## Crystals of space group Pm that contain sulfur and their computed effective electron mass and minimum direct gap

I calculated the effective electron mass and minimum direct gap of 9 crystals of space group Pm that contain sulfur with PBEsol, using VASP 6.6.1, and put the results in the table below. The average atomic mass is fixed by the formula, so it doesn't depend on the calculations.

```
crystal,electron mass (mₑ),mean atomic mass (u),minimum direct gap (eV)
Mg6Te3Se2S,0.2,59.9,1.90
Zn6Te3Se2S,0.1,80.4,0.90
Cu2SeC2SN2,1.7,36.3,2.08
Na2H2SO,0.4,16.0,3.11
Ag6MoGeS8,0.9,67.0,0.87
MgZn3S4,0.2,43.6,2.30
MgZn7S8,0.2,46.2,2.22
LiAuH2S2,0.2,45.0,0.71
MgZnCd2S4,0.2,55.3,1.64
```

Na2H2SO has the largest minimum direct gap in the table at 3.11 eV, and LiAuH2S2 has the smallest minimum direct gap at 0.71 eV. As a rough trend, the entries with a larger minimum direct gap have a lower mean atomic mass. I'd point to Mg6Te3Se2S and LiAuH2S2 as one exception. The minimum direct gap is 1.90 eV for Mg6Te3Se2S and 0.71 eV for LiAuH2S2, while the mean atomic mass is 59.9 u for Mg6Te3Se2S and 45.0 u for LiAuH2S2, so the mean atomic mass of Mg6Te3Se2S is higher despite its larger minimum direct gap.